**Table of product of resistivity and mean free path, density of states near the Fermi level, Drude plasma energy and Fermi velocity: crystals of space group Cmcm**

Calculated values of product of resistivity and mean free path, density of states near the Fermi level, Drude plasma energy and Fermi velocity follow for 7 crystals of space group Cmcm. Method: PBEsol. Program: VASP.

```
crystal  resistivity × mean free path (×10⁻¹⁶ Ω m²)  DOS within 0.2 eV of the Fermi level (states/eV per atom)  Drude plasma energy (eV)  mean Fermi velocity (×10⁵ m/s)
Ag                                             8.25                                                       0.24                       9.1                           13.04
NbC                                           11.42                                                       0.35                       5.3                            5.59
SrSi                                          34.11                                                       0.39                       2.6                            3.79
AlNi                                           8.71                                                       0.42                       6.3                            6.17
NbP                                           11.97                                                       0.55                       4.6                            4.21
LaPd                                          12.02                                                       0.75                       4.8                            4.97
FeB                                            6.83                                                       0.80                       4.7                            2.53
```

Broadly, as the density of states near the Fermi level rises here, the Fermi velocity falls. LaPd and SrSi are an exception. The density of states near the Fermi level of LaPd, 0.75 states/eV per atom, exceeds that of SrSi, 0.39 states/eV per atom, yet the Fermi velocity of LaPd is higher: 4.97 ×10⁵ m/s against 3.79 ×10⁵ m/s. The density of states near the Fermi level ranges from 0.24 states/eV per atom for Ag to 0.80 states/eV per atom for FeB.